### Computed shear modulus and bulk modulus for a set of crystals that contain calcium

Each row gives the calculated shear modulus and bulk modulus for one of 11 crystals that contain calcium. The calculations used PET-MAD-S 1.6+D3(BJ), run in UPET.

| crystal | structure | shear modulus (GPa) | bulk modulus (GPa) |
|---|---|---|---|
| CaCl2 | CdI2 type | 10.0 | 18 |
| Ca3MgCl8 | C2/m | 11.7 | 20 |
| Ba3CaCl8 | Pm-3m | 12.5 | 37 |
| Rb2Ca2BrCl5 | Cmmm | 13.6 | 26 |
| CaZrS3 | R32 | 27.2 | 72 |
| BaCaNCl | R3m | 29.9 | 52 |
| CaHfS3 | R32 | 32.2 | 76 |
| Ca3Se2S | P3m1 | 34.5 | 53 |
| BaSrCa2N2Cl2 | R3m | 36.4 | 55 |
| CaAlSbO | P6_3mc | 37.2 | 62 |
| Ca2SeS | P4/mmm | 39.4 | 56 |

Where the shear modulus is higher, the bulk modulus is mostly higher too. Ca3Se2S and CaZrS3 depart from this. Ca3Se2S has the higher shear modulus (34.5 GPa against 27.2 GPa), yet its bulk modulus is lower (53 GPa against 72 GPa). Likewise, the shear modulus of Ca2SeS is higher than that of CaHfS3 (39.4 GPa against 32.2 GPa), but its bulk modulus, at 56 GPa, is lower than that of CaHfS3 (76 GPa). The 6 crystals that contain chlorine have a mean shear modulus of 19.0 GPa, against 34.1 GPa for the others.